## Defect formation energy and outward shift of the neighbours for a set of germanium vacancies in crystals that contain germanium

Listed below are 8 germanium vacancies in crystals that contain germanium, each with its defect formation energy and outward shift of the neighbours, all calculated with PBEsol as implemented in VASP.

| crystal | crystal structure | defect | defect formation energy (eV) | mean outward shift of neighbours (Å) |
|---|---|---|---|---|
| Si11Ge3 | R3m | Ge vacancy (next to 3 Ge and 1 Si), cell of 41 atoms | 2.17 | -0.5 |
| Si3Ge5Sn2 | R3m | Ge vacancy (site 5 of 5), cell of 29 atoms | 1.16 | -0.5 |
| Si3Ge2SnC2 | R3m | Ge vacancy (3-fold site), cell of 31 atoms | 1.20 | -0.5 |
| SiGe3 | R-3m | Ge vacancy (site 3 of 3), cell of 31 atoms | 2.16 | -0.4 |
| WSiGe | I4mm | Ge vacancy, cell of 26 atoms | 2.12 | 0.0 |
| SiGeO4 | Cmmm | Ge vacancy, cell of 23 atoms | 10.92 | 0.1 |
| GeSnO4 | Pnc2 | Ge vacancy, cell of 23 atoms | 11.52 | 0.1 |
| HfTiGe2O8 | Immm | Ge vacancy, cell of 35 atoms | 11.14 | 0.2 |

The defect formation energy is highest for the Ge vacancy in GeSnO4, at 11.52 eV, and lowest for the Ge vacancy in Si3Ge5Sn2, at 1.16 eV. As a rule, though with some exceptions, the crystals with a higher defect formation energy are also those with a larger outward shift of the neighbours. One departure concerns the Ge vacancy in Si11Ge3 and the Ge vacancy in WSiGe. With a defect formation energy of 2.17 eV, the Ge vacancy in Si11Ge3 exceeds the Ge vacancy in WSiGe (2.12 eV), while its outward shift of the neighbours, at -0.5 Å, is smaller than that of the Ge vacancy in WSiGe, at 0.0 Å. Separating out the 3 crystals that contain oxygen gives a mean defect formation energy of 11.19 eV for this group and 1.76 eV for the others. With a defect formation energy of 2.16 eV, the Ge vacancy in SiGe3 closely matches the Ge vacancy in WSiGe (2.12 eV), but the outward shift of the neighbours of the Ge vacancy in SiGe3, -0.4 Å, is clearly distinct from the 0.0 Å of the Ge vacancy in WSiGe.

The energies quoted refer to neutral defects and to exchange of atoms with the pure elements.